The table below lists the minimum direct gaps of 12 crystals that contain indium, calculated with GLLB-SC in GPAW 26.7.0. The structures used here come from an earlier relaxation with PBEsol, a different method. The mean atomic mass is not a calculated result. It follows directly from the formula.

```
crystal            mean atomic mass (u)  minimum direct gap (eV)
GaIn3As2P2 (Amm2)                    78                     0.63
AlIn2As3 (P3m1)                      80                     0.84
InAlSb2 (P3m1)                       96                     1.00
AlIn3As2P2 (Cm)                      73                     1.37
GaInN2 (R-3m)                        53                     1.75
InCuW2O8 (C2/c)                      56                     1.78
In2CdSe4 (P-42m)                     94                     1.94
AlInAsP (Pmm2)                       62                     2.11
YSc2InN4 (I-4m2)                     44                     2.42
AlGa6InN8 (P-42m)                    42                     2.77
In2O3 (R-3)                          56                     3.04
ScAlGaInO6 (Cm)                      35                     5.00
```

Where the minimum direct gap is larger, the mean atomic mass is usually lower. Not every pair follows this. For In2CdSe4 and AlIn3As2P2 the minimum direct gap is 1.94 eV and 1.37 eV, and the mean atomic mass is 94 u and 73 u, so In2CdSe4 has the larger minimum direct gap but the higher mean atomic mass. Among these crystals, GaIn3As2P2 has the smallest minimum direct gap (0.63 eV) and ScAlGaInO6 the largest (5.00 eV). Averaged over the 3 crystals that contain oxygen, the minimum direct gap is 3.27 eV. The remaining crystals average 1.65 eV.